The table lists the Debye temperature, shear modulus and elastic constant C33 of 7 crystals of space group R-3m, which I calculated with PET-OMat-S in UPET.

\begin{tabular}{lrrr}
\hline
crystal & elastic Debye temperature (K) & shear modulus (GPa) & C33 (GPa) \\
\hline
Zr3TaC4 & 645.4 & 173 & 445.3 \\
Nb6MoN7 & 404.9 & 58 & 301.2 \\
AuAsO2 & 222.2 & 22 & 270.3 \\
Ag4Pt & 217.0 & 34 & 169.4 \\
Y4MgScIr2 & 209.0 & 23 & 103.8 \\
TbLuTe2 & 175.9 & 22 & 74.8 \\
LiYS2 & 350.9 & 27 & 71.5 \\
\hline
\end{tabular}

Most crystals with a higher shear modulus also have a higher Debye temperature. Y4MgScIr2 and AuAsO2 go against this. Y4MgScIr2 has the higher shear modulus of the two (23 GPa against 22 GPa), but its Debye temperature of 209.0 K is lower than the 222.2 K of AuAsO2.